Listed: maximum atomic spin moment and formation energy of 9 crystals of space group Fm-3m, computed with PBE in VASP 6.6.1. No calculation was needed for the mean atomic mass, which follows directly from the formula.

\begin{tabular}{lrrr}
\hline
crystal & mean atomic mass (u) & max. spin moment of an atom (μB) & formation energy (eV/atom) \\
\hline
Sc2Mn21C6 & 45.37 & 1.9 & -0.07 \\
In3Co20B6 & 54.76 & 1.2 & -0.11 \\
Ni21B6Sb2 & 53.14 & 0.0 & -0.26 \\
V3Co20B6 & 48.15 & 1.0 & -0.28 \\
Nb3Ni20B6 & 52.33 & 0.0 & -0.35 \\
Mg6Ni16As7 & 55.50 & 0.0 & -0.35 \\
Zr6Fe16Si6Ge & 58.00 & 0.9 & -0.53 \\
Hf6Ni16Si7 & 76.09 & 0.0 & -0.78 \\
Ba2CoReO6 & 61.58 & 2.3 & -2.06 \\
\hline
\end{tabular}

In this table, the formation energy does not follow the maximum atomic spin moment in any clear way. A mean maximum atomic spin moment of 0.0 μB is found for the 4 crystals that contain nickel, against 1.5 μB for the rest.